**A table of band gap, volume per atom, effective hole mass and formation energy for crystals of space group R3m**

The table below lists the band gap, volume per atom, effective hole mass and formation energy of 13 crystals of space group R3m, and every value in it was calculated with r2SCAN in VASP 6.6.1.

```
crystal     band gap (eV)  volume per atom (Å³)  hole mass (mₑ)  formation energy (eV/atom)
AgNO3                1.94                12.142           2.145                     −0.2823
Ca2ZrHfO6            4.45                13.913           1.456                     −3.5582
FeSbO3               1.75                13.042           1.415                     −1.5093
ScGaO3               2.65                11.649           0.744                     −2.6914
Zn3CdO4              0.50                12.892           0.406                     −1.4953
Zn4CdSe3S2           1.79                22.588           0.323                     −0.8542
ScInS2               0.53                22.753           0.316                     −1.5021
Al5SbAs2P2           0.59                23.093           0.293                     −0.5524
AlGa4P4N             0.61                18.215           0.269                     −0.4941
Zn2TeSe              1.04                25.616           0.244                     −0.6767
B5Sb2AsP2            0.54                14.614           0.243                      0.0537
Cd5Te4S              0.71                33.175           0.224                     −0.5787
AlGa4Sb5             0.51                29.002           0.077                     −0.2308
```

As a rule of thumb for this table, a larger effective hole mass mostly comes with a smaller volume per atom, even if not every pair of crystals follows it. An exception can be found in ScInS2 and B5Sb2AsP2. With 0.316 mₑ, ScInS2 has a larger effective hole mass than B5Sb2AsP2 with 0.243 mₑ, yet its volume per atom (22.753 Å³) is larger than the volume per atom of B5Sb2AsP2 (14.614 Å³). If we separate the crystals that contain oxygen from the others, we find a mean effective hole mass of 1.233 mₑ for these 5 and 0.249 mₑ for the remaining ones. It is worth remembering that such calculations say nothing about whether each of these crystals can be produced, and a few of them exist only on paper.